## Calculated mean nearest-neighbour distance and work function for sheets that contain niobium

Table of mean nearest-neighbour distance and work function, calculated with PBE+D3(BJ) in the unnamed code, covering 18 sheets that contain niobium.

```
crystal               form  mean nearest-neighbour distance (Å)  work function (eV)
NbWTe4            2 layers                                 2.73               4.910
NbSe2         single layer                                 2.60               5.501
NbWSe4        single layer                                 2.55               5.321
NbMoSe4           4 layers                                 2.55               5.520
NbCoTe2       single layer                                 2.54               4.349
NbSnSe2S2     single layer                                 2.53               5.371
NbSeS             2 layers                                 2.51               5.821
ZrHf2Nb2S10   single layer                                 2.51               5.712
ScNb2InSe4S4  single layer                                 2.50               5.531
NbSbS4            3 layers                                 2.48               5.578
NbSnS4            2 layers                                 2.48               5.721
NbW2Se2S4         2 layers                                 2.44               5.609
NbFeSe4       single layer                                 2.44               4.709
NbVSnS6           2 layers                                 2.43               5.834
NbMoS4        single layer                                 2.42               6.002
NbWS4             4 layers                                 2.42               5.964
NbWMo2S8          2 layers                                 2.41               5.852
NbO2              2 layers                                 2.08               7.047
```

The work function broadly runs against the mean nearest-neighbour distance: a larger mean nearest-neighbour distance usually comes with a smaller work function. Compare NbMoSe4 with NbFeSe4: NbMoSe4 has the larger mean nearest-neighbour distance (2.55 Å against 2.44 Å) but the larger work function (5.520 eV against 4.709 eV).